### Selected crystals that contain aluminium: calculated effective electron masses

Values of effective electron masses are given for 10 crystals that contain aluminium. They were obtained from rev-vdW-DF2 calculations run in Quantum ESPRESSO 7.5. The column of mean atomic mass is obtained directly from the composition.

```
crystal      structure  mean atomic mass (u)  electron mass (mₑ)
AlGa2BN4          P3m1                  29.2                 0.3
AlGaBN3           P3m1                  24.9                 0.4
AlBN2             Amm2                  16.5                 0.5
AlGa3B2N6         Amm2                  28.5                 0.3
Al3B5N8           Pmm2                  15.4                 0.7
Mg2Al2Te2S3      P-3m1                  50.4                 0.3
Al2B4PN5            Cm                  16.5                 0.8
AlIn2Se3            P1                  82.3                 0.1
Al2B4P3N3         Amm2                  19.3                 0.6
AlSbO3            P4mm                  39.3                 0.3
```

Crystals with a larger effective electron mass tend to have a lower mean atomic mass. A deviation: Al2B4PN5 has effective electron mass 0.8 mₑ and mean atomic mass 16.5 u, while Al3B5N8 has effective electron mass 0.7 mₑ and mean atomic mass 15.4 u. Although the effective electron mass of Al2B4PN5 is larger, its mean atomic mass is higher. The effective electron mass is largest for Al2B4PN5 and smallest for AlIn2Se3, at 0.8 mₑ and 0.1 mₑ respectively.